# Calculated density of states near the Fermi level and change in volume per atom for point defects in crystals that contain silicon

This covers 11 point defects in crystals that contain silicon. For each one the table gives density of states near the Fermi level and change in volume per atom, calculated with HSEsol in the unnamed plane-wave code.

```
crystal   crystal structure                      defect  DOS within 0.4 eV of the Fermi level (states/eV per atom)  change in volume (%)
Hf5Si3             P6_3/mcm  Sb-doped, cell of 32 atoms                                                      0.372                 1.429
Zr5Si3             P6_3/mcm  Ge-doped, cell of 48 atoms                                                      0.355                 0.144
AlCo2Si2              P-3m1  Mn-doped, cell of 30 atoms                                                      0.288                 0.569
PtSi                   Pnma                    12.5% Zr                                                      0.264                 3.194
NiSi2              fluorite  Sc-doped, cell of 24 atoms                                                      0.242                 5.412
NbWSi2C4               P3m1   B-doped, cell of 32 atoms                                                      0.242                 0.876
Pt2Si                I4/mmm  Ag-doped, cell of 24 atoms                                                      0.201                 0.985
CoSi2              fluorite  Mo-doped, cell of 24 atoms                                                      0.177                 2.778
Pd2Si                 P-62m  Ni-doped, cell of 27 atoms                                                      0.172                -1.226
WSi2                 I4/mmm  Mg-doped, cell of 48 atoms                                                      0.165                 0.774
FeCo2Si             Heusler  Pt-doped, cell of 32 atoms                                                      0.114                 2.642
```

Pt-doped FeCo2Si has the lowest density of states near the Fermi level here, 0.114 states/eV per atom. At the other end is Sb-doped Hf5Si3, with 0.372 states/eV per atom. In this set, density of states near the Fermi level and change in volume per atom look unrelated.